**Survey of point defects in crystals that contain platinum: density of states near the Fermi level and maximum atomic spin moment**

This table gives calculated density of states near the Fermi level and maximum atomic spin moment for 6 point defects in crystals that contain platinum. The method is LDA, and the program is SIESTA. All calculations start from structures that had been relaxed with PBE.

```
crystal    crystal structure                                         defect  DOS within 0.4 eV of the Fermi level (states/eV per atom)  max. spin moment of an atom (μB)
PtTeSe                 P-3m1                     Fe-doped, cell of 24 atoms                                                       0.45                               1.2
Cu3Pt2Ir                P3m1                                       12.5% Ga                                                       0.75                               0.0
Fe2NiPt                 Cmmm                                         25% Co                                                       0.90                               2.7
FeCoNiPt                Pmmm  25% Au, −1% biaxial strain in the (001) plane                                                       0.91                               2.9
PtRhO4                  Cmmm                     Fe-doped, cell of 24 atoms                                                       0.63                               1.4
Co3Ni2Pt2             I4/mmm                                         25% Ag                                                       1.36                               1.7
```

As a rule, though not without exceptions, a larger maximum atomic spin moment goes with a higher density of states near the Fermi level in this table. Compare Fe-doped PtTeSe with Cu3Pt2Ir with 12.5% Ga: a larger maximum atomic spin moment for Fe-doped PtTeSe (1.2 μB against 0.0 μB) comes with a lower density of states near the Fermi level (0.45 states/eV per atom against 0.75 states/eV per atom).

Of all entries, FeCoNiPt with 25% Au shows the largest maximum atomic spin moment and Cu3Pt2Ir with 12.5% Ga the smallest maximum atomic spin moment. A mean maximum atomic spin moment of 2.4 μB holds for the 3 crystals that contain nickel, against 0.9 μB for the rest.